The values in the table below are the minimum direct gap, surface energy and electron affinity of 14 films with (11-20) faces that contain oxygen, calculated with r2SCAN using the unnamed plane-wave code.

| crystal | crystal structure | film | minimum direct gap (eV) | surface energy (J/m²) | electron affinity (eV) |
|---|---|---|---|---|---|
| KClO3(11-20) | R3m | 11.4 Å | 5.8 | 0.18 | 0.9 |
| YAlO3(11-20) | R-3c | 5.3 Å | 4.7 | 1.40 | 1.9 |
| LiTaO3(11-20) | R3c | 5.1 Å | 4.4 | 1.19 | 2.2 |
| MgTiO3(11-20) | R3c | 5.1 Å | 3.7 | 1.41 | 3.2 |
| TiO2(11-20) | P6_222 | 12.4 Å | 3.6 | 0.75 | 4.0 |
| CdHClO(11-20) | P6_3mc | 5.5 Å | 3.5 | 0.50 | 4.1 |
| AlBiO3(11-20) | R-3 | 10.1 Å | 3.1 | 0.86 | 3.0 |
| LuGaO3(11-20) | R3c | 8.1 Å | 3.1 | 1.36 | 3.6 |
| InBiO3(11-20) | R3c | 8.8 Å | 2.7 | 1.07 | 3.5 |
| MgZnO2(11-20) | P3m1 | 9.8 Å | 2.6 | 1.34 | 3.2 |
| HfCdO3(11-20) | R3c | 5.5 Å | 2.5 | 1.28 | 3.6 |
| SnPb3O6(11-20) | R-3 | 5.9 Å | 1.6 | 0.57 | 3.7 |
| NaBiO3(11-20) | R-3 | 11.2 Å | 1.3 | 1.03 | 5.9 |
| Ga2CO(11-20) | R3m | 4.9 Å | 0.4 | 1.41 | 4.8 |

The minimum direct gap tends to move opposite to the electron affinity, in the sense that crystals whose electron affinity is larger mostly have a smaller minimum direct gap. An example that does not follow the pattern is TiO2(11-20), whose electron affinity of 4.0 eV exceeds the 3.2 eV of MgZnO2(11-20), while the minimum direct gap of TiO2(11-20) (3.6 eV) is larger than that of MgZnO2(11-20) (2.6 eV). The minimum direct gap ranges from 0.4 eV for Ga2CO(11-20) up to 5.8 eV for KClO3(11-20).